## The volume per atom and band gap of crystals of space group C2/m that contain bismuth

Calculations with LDA in CP2K 2026.2 give the volume per atom and band gap of 15 crystals of space group C2/m that contain bismuth, collected in the table.

| crystal | volume per atom (Å³) | band gap (eV) |
|---|---|---|
| Bi2Te3 | 33.646 | 0.23 |
| Bi | 31.813 | 0.00 |
| GeSnBi4Te8 | 31.696 | 0.29 |
| BiAsTe3 | 30.555 | 0.00 |
| Bi4Te3S3 | 29.696 | 0.00 |
| Bi2TeSe2 | 29.339 | 0.00 |
| Pb7Bi4Se13 | 27.567 | 0.34 |
| MnBiSe2I | 25.924 | 0.43 |
| InBiSe3 | 25.762 | 0.30 |
| BiSbS3 | 23.224 | 0.20 |
| BiS2 | 22.872 | 0.78 |
| Ni3Sn2Bi2 | 18.482 | 0.00 |
| In2Ni3Bi2 | 18.312 | 0.00 |
| Bi4INO4 | 18.297 | 0.19 |
| Sc6InBiN8 | 11.725 | 0.00 |

The volume per atom and the band gap show no clear relation in this table.